# Crystals of space group I-4m2 and their band gaps

For 15 crystals of space group I-4m2 we ran PBEsol calculations in ABINIT 10.8.3. The table shows the resulting band gaps. Before running these calculations, we relaxed all structures with PBE. The mean atomic mass column is not computed by the method. It is fixed by the formula of each crystal. A calculated crystal is not always one that can be made. Some of the crystals here exist only on paper, and calculations like these cannot settle the question.

\begin{tabular}{lrr}
\hline
crystal & band gap (eV) & mean atomic mass (u) \\
\hline
LaNbSi2O8 & 2.29 & 35 \\
GeSnO4 & 0.93 & 43 \\
AlGa2P3 & 1.54 & 43 \\
HfTiO4 & 2.23 & 48 \\
Mg2ZnSe2S & 1.92 & 51 \\
Zn4CdS5 & 1.54 & 53 \\
ScBSe3 & 0.00 & 59 \\
Zn4PbS5 & 1.22 & 63 \\
CoPtB2 & 0.00 & 69 \\
ZnCd2Se2S & 0.63 & 80 \\
In5As2P3 & 0.00 & 82 \\
Zn4CdTe5 & 0.83 & 101 \\
In5Sb3As2 & 0.00 & 109 \\
ZnPb2Se2S & 0.74 & 112 \\
CsRbHgPdI6 & 0.85 & 129 \\
\hline
\end{tabular}

On the whole, a higher mean atomic mass goes with a smaller band gap in this table. Expect some exceptions. An example that breaks the pattern: CsRbHgPdI6 (mean atomic mass 129 u, band gap 0.85 eV) and ScBSe3 (mean atomic mass 59 u, band gap 0.00 eV). Although the mean atomic mass of CsRbHgPdI6 is higher, its band gap is larger. We see the same kind of exception with ZnPb2Se2S and CoPtB2. With 112 u, ZnPb2Se2S has a higher mean atomic mass than CoPtB2 at 69 u, but ZnPb2Se2S has a band gap of 0.74 eV, which is larger than the 0.00 eV found for CoPtB2. The mean band gap is 1.82 eV for the 3 crystals that contain oxygen and 0.77 eV for all others.